## Computed density and volume per atom for crystals of four elements

This table covers 12 crystals of four elements. The density and volume per atom shown for each were computed with r2SCAN, and the runs were done in VASP.

```
crystal             density (g/cm³)  volume per atom (Å³)
CuAgGeS3 (Cm)                 4.672                 20.16
TiAl2PbO6 (R32)               6.529                 10.30
YScInN3 (C2/m)                6.204                 12.97
Ge3SnTe2Se2 (Pmmm)            6.033                 25.79
Ni3IrSiGe3 (Pm)               9.370                 13.61
CuAg2AsSe4 (I-4)              5.717                 24.33
Hf2TiNbN4 (Cmmm)             10.589                 10.86
HfTiWC (P-6m2)               11.599                 15.11
MgZnCd2O4 (R3m)               5.603                 14.02
Ga3In3Sb5As (Cm)              5.551                 30.85
LaTiSeO2 (P4/mmm)             6.051                 16.34
Zr4Ta2CN5 (P3m1)              9.223                 12.13
```

The density and the volume per atom tend to move in opposite directions, so a higher density usually comes with a smaller volume per atom. The trend does not hold for HfTiWC and TiAl2PbO6. With 11.599 g/cm³ against 6.529 g/cm³, HfTiWC has the higher density, and still its volume per atom, at 15.11 Å³, is larger than that of TiAl2PbO6, at 10.30 Å³. Why is HfTiWC denser than TiAl2PbO6 when its volume per atom is larger? Its atoms are heavier on average, 106 u against 41 u, and that explains it. The volume per atom spans from 10.30 Å³ for TiAl2PbO6 to 30.85 Å³ for Ga3In3Sb5As.